# Calculated volume per atom and density of crystals that contain tantalum

Here we look at 7 crystals that contain tantalum. Their volume per atom and density were calculated in VASP with PBE, and the table below shows the results. Unlike the other columns, the mean atomic mass was not calculated but simply follows from the formula of each crystal.

| crystal | volume per atom (Å³) | mean atomic mass (u) | density (g/cm³) |
|---|---|---|---|
| TaRh3N4 (Pm-3m) | 10.3 | 68.21 | 10.96 |
| Ta2SiO3 (R-3m) | 15.9 | 73.00 | 7.64 |
| Ta2Al5 (Cmmm) | 17.4 | 70.97 | 6.79 |
| Ta2As3 (P-3m1) | 19.3 | 117.33 | 10.09 |
| TaAs (P4/mmm) | 20.5 | 127.94 | 10.36 |
| Sc2Ta (cubic Laves) | 21.0 | 90.29 | 7.13 |
| Sm3Ta (ReO3 type) | 45.5 | 158.01 | 5.76 |

Of all the crystals here, Sm3Ta has the largest volume per atom (45.5 Å³), while TaRh3N4 has the smallest (10.3 Å³). On the whole, the volume per atom rises along with the mean atomic mass: where the mean atomic mass is higher, the volume per atom is usually larger too. You can see an exception in Ta2SiO3 and Ta2Al5: Ta2SiO3 has the higher mean atomic mass of the two, 73.00 u compared with 70.97 u, and still its volume per atom (15.9 Å³) is smaller than that of Ta2Al5 (17.4 Å³).